### Density of states near the Fermi level and work function in a set of films that contain nitrogen

This table covers 10 films that contain nitrogen. For each crystal it gives the density of states near the Fermi level and work function. The values come from calculations with PBEsol, run in CP2K. The geometries come from an earlier relaxation with PBE, a separate method.

| crystal | crystal structure | film | DOS within 0.2 eV of the Fermi level (states/eV per atom) | work function (eV) |
|---|---|---|---|---|
| TaMoN(100) | P4/nmm | 4.6 Å | 0.715 | 4.224 |
| Ti2CN(10-10) | R-3m | 5.2 Å | 0.653 | 4.049 |
| TiMoN2(10-10) | P-3m1 | 5.0 Å | 0.524 | 4.534 |
| ZrHfN2(11-20) | P-6m2 | 9.5 Å | 0.507 | 3.783 |
| Ti3CN2(10-10) | P-3m1 | 5.2 Å | 0.498 | 3.879 |
| NbN(10-10) | NiAs type | 7.7 Å | 0.468 | 3.716 |
| Ti2NbN3(100) | C2/m | 6.5 Å | 0.424 | 2.930 |
| Zr2HfN3(100) | C2/m | 13.7 Å | 0.338 | 2.525 |
| Hf4C3N(11-20) | R-3m | 6.6 Å | 0.329 | 3.375 |
| Nb4N5(001) | I4/m | 4.3 Å | 0.241 | 3.485 |

The highest density of states near the Fermi level belongs to TaMoN(100). The lowest density of states near the Fermi level belongs to Nb4N5(001). As a rule, a larger work function goes with a higher density of states near the Fermi level in this table. Nb4N5(001) and Ti2NbN3(100) go against this tendency. The work function of Nb4N5(001) is larger, at 3.485 eV against 2.930 eV. Yet its density of states near the Fermi level is lower, at 0.241 states/eV per atom against 0.424 states/eV per atom. Of the crystals in the table, 3 contain niobium. For these, the density of states near the Fermi level averages 0.378 states/eV per atom. For the rest, it averages 0.509 states/eV per atom.